## C-axis Drude plasma energy, basal-plane phonon-limited resistivity at 300 K, mean nearest-neighbour distance and electron mean free path at 300 K: results for crystals that contain barium

Here are the calculated c-axis Drude plasma energy, basal-plane phonon-limited resistivity at 300 K, mean nearest-neighbour distance and electron mean free path at 300 K of 8 crystals that contain barium. Method: r2SCAN, run in the unnamed code.

```
crystal,structure,c-axis Drude plasma energy (eV),basal-plane phonon-limited resistivity at 300 K (μΩ cm),mean nearest-neighbour distance (Å),electron mean free path at 300 K (nm)
BaRh2As2,I4/mmm,3.9,37,2.643,4.1
BaGa3Cu,I4mm,4.4,20,2.722,6.2
BaAl3Cu,I4mm,4.3,20,2.756,6.6
BaSi2,CdI2 type,3.0,28,2.733,9.0
BaMgIn3,I-4m2,2.9,24,3.078,9.4
BaAuSi2Ge,I4mm,2.2,15,2.720,9.8
BaNiCu2,R3m,2.8,9,2.557,10.4
BaAu2,P6/mmm,3.2,15,3.027,13.8
```

A longer electron mean free path at 300 K tends to go with a lower c-axis Drude plasma energy. Not all crystals follow this. BaAu2 has a longer electron mean free path at 300 K than BaMgIn3, 13.8 nm against 9.4 nm. Its c-axis Drude plasma energy, 3.2 eV, is still higher than the 2.9 eV of BaMgIn3. BaGa3Cu has the highest c-axis Drude plasma energy, at 4.4 eV. BaAuSi2Ge has the lowest c-axis Drude plasma energy, at 2.2 eV. For the 3 crystals that contain copper, the c-axis Drude plasma energy averages 3.8 eV. The remaining crystals average 3.0 eV.